Here we look at 9 crystals of three elements. Their formation energy, density, transverse speed of sound and Young's modulus were calculated with PET-MAD-S 1.6, using UPET, and are collected in the table.

| crystal | structure | formation energy (eV/atom) | density (g/cm³) | transverse speed of sound (km/s) | Young's modulus (GPa) |
|---|---|---|---|---|---|
| HfZnF6 | R-3 | -3.526 | 5.2 | 2.00 | 42.11 |
| TiSi4C5 | R3m | -0.288 | 3.4 | 6.36 | 331.46 |
| ZrTiSi2 | Cmmm | -0.507 | 5.0 | 2.86 | 108.86 |
| CaMgS2 | Fd-3m | -2.078 | 2.6 | 4.13 | 110.87 |
| TiVSi2 | Pmmm | -0.410 | 4.7 | 3.84 | 181.00 |
| ZnSnSb2 | I-42d | -0.116 | 5.6 | 2.07 | 61.51 |
| ZnHgSe2 | P6_3mc | -0.531 | 6.8 | 1.70 | 51.77 |
| Zr5TiN6 | C2/m | -1.950 | 6.9 | 4.39 | 331.15 |
| LuScF6 | P2/m | -4.266 | 5.4 | 2.83 | 112.79 |

If we order the crystals by transverse speed of sound, the Young's modulus mostly increases along the list as well. Check HfZnF6 and ZnHgSe2 for yourself. HfZnF6 has the higher transverse speed of sound (2.00 km/s, against 1.70 km/s for ZnHgSe2), yet its Young's modulus (42.11 GPa) is lower than that of ZnHgSe2 (51.77 GPa). The transverse speed of sound ranges from 1.70 km/s for ZnHgSe2 up to 6.36 km/s for TiSi4C5.